Crystals that contain titanium: net spin moment per atom and density of states near the Fermi level

The net spin moment per atom and density of states near the Fermi level of 13 crystals that contain titanium follow. They were calculated with VASP, using PBEsol.

| crystal | net moment per atom (μB) | DOS within 0.2 eV of the Fermi level (states/eV per atom) |
|---|---|---|
| TiWO4 (P-4m2) | 0.1 | 1.1 |
| TiVMn2B2 (Fmm2) | 0.1 | 0.8 |
| TiCr4C5 (R-3m) | 0.4 | 0.8 |
| TiAl3Co3Mo (R-3m) | 0.1 | 0.7 |
| HfTiCr2N2 (Pm) | 0.2 | 0.7 |
| ZrTiCrC (P-6m2) | 0.5 | 0.7 |
| TiAu2 (I4/mmm) | 0.1 | 0.6 |
| HfTiTaO6 (Imm2) | 0.1 | 0.6 |
| TiAl5AgMo (P4/mmm) | 0.1 | 0.5 |
| Hf2Ti2CrN5 (Imm2) | 0.2 | 0.4 |
| TiNiBi2Se6 (R3) | 0.2 | 0.3 |
| Li4TiH4 (I4/m) | 0.3 | 0.3 |
| TiAlSb2O6 (Pmm2) | 0.1 | 0.2 |

Of all entries, TiWO4 has the highest density of states near the Fermi level: 1.1 states/eV per atom. At the other end is TiAlSb2O6, with 0.2 states/eV per atom. No consistent relation between the net spin moment per atom and the density of states near the Fermi level appears in this set.